Calculated ionisation energy and mean nearest-neighbour distance for films that contain indium

r2SCAN calculations in VASP 6.6.1 supply the ionisation energy and mean nearest-neighbour distance for the 14 films that contain indium of this table.

| crystal | crystal structure | film | ionisation energy (eV) | mean nearest-neighbour distance (Å) |
|---|---|---|---|---|
| GaInO3(11-20) | R3c | 7.9 Å | 7.1 | 1.9402 |
| InAgS2(110) | I-42d | 6.3 Å | 6.1 | 2.4322 |
| MgInBr3(001) | Pnma | 15.1 Å | 5.9 | 2.7351 |
| Al2In3As3P2(11-20) | R3m | 4.1 Å | 5.7 | 2.4198 |
| AlIn2P3(010) | Cc | 7.0 Å | 5.6 | 2.3973 |
| In4CdP4Se(11-20) | R3m | 8.4 Å | 5.5 | 2.5243 |
| Al2In2BP5(010) | Cm | 5.8 Å | 5.5 | 2.2204 |
| Ga2In3P5(100) | I-4m2 | 6.0 Å | 5.4 | 2.4464 |
| Ga2InAs2P(100) | Imm2 | 8.1 Å | 5.3 | 2.4053 |
| Al4InSb4P(100) | I-4 | 19.2 Å | 5.2 | 2.5688 |
| InSb(110) | zinc blende | 4.6 Å | 5.0 | 2.7928 |
| AlInBSb3(010) | Cm | 8.3 Å | 4.8 | 2.4343 |
| InBSb2(11-20) | P3m1 | 6.1 Å | 4.0 | 2.3013 |
| ScInN2(110) | P4/mmm | 9.1 Å | 3.9 | 2.2321 |

The largest mean nearest-neighbour distance is found for InSb(110) and the smallest for GaInO3(11-20), with 2.7928 Å and 1.9402 Å. Across these crystals, the ionisation energy gives no clear guide to the mean nearest-neighbour distance.